# Table of maximum atomic spin moment, band gap and magnetocrystalline anisotropy energy for crystals that contain manganese

The table lists the maximum atomic spin moment, band gap and magnetocrystalline anisotropy energy of 16 crystals that contain manganese, calculated with LDA in GPAW. Structural relaxation was done separately, with PBEsol, prior to these calculations. The mean atomic mass is not a calculated result. It follows from the chemical formula.

| crystal | mean atomic mass (u) | max. spin moment of an atom (μB) | band gap (eV) | magnetic anisotropy, positive for an easy axis (meV/atom) |
|---|---|---|---|---|
| KMnSb (P4/nmm) | 72 | 3.5 | 0.50 | 0.1528 |
| CaMn2Sb2 (P-3m1) | 79 | 2.7 | 0.00 | -0.1883 |
| CsMnSb (P4/nmm) | 103 | 3.6 | 0.48 | 0.1720 |
| SrMnF6 (R-3m) | 32 | 2.7 | 1.95 | -0.0116 |
| Mn6AlGa (P4/mmm) | 53 | 0.8 | 0.00 | -0.0911 |
| SrMnSeO6 (P312) | 35 | 2.5 | 0.38 | 0.0129 |
| BaSrMn2F12 (R-3m) | 35 | 2.7 | 1.99 | -0.0116 |
| CaMn2Bi2 (P-3m1) | 114 | 3.5 | 0.00 | -1.2635 |
| SrMnSO6 (P312) | 30 | 2.6 | 0.60 | 0.0185 |
| BaMnF6 (R-3m) | 38 | 2.7 | 2.01 | -0.0117 |
| RbMnSb (P4/nmm) | 87 | 3.6 | 0.53 | 0.1654 |
| Mn3FeIr12 (Im-3m) | 158 | 2.1 | 0.00 | 0.0000 |
| MnAlCo2 (Heusler) | 50 | 2.5 | 0.00 | 0.0000 |
| MnIr3 (Cu3Au type) | 158 | 2.0 | 0.00 | 0.0000 |
| Mn3Ga (Cu3Au type) | 59 | 1.3 | 0.00 | 0.0000 |
| Mn3Al (Cu3Au type) | 48 | 1.3 | 0.00 | 0.0000 |

No clear relation between the magnetocrystalline anisotropy energy and the maximum atomic spin moment is apparent in these data.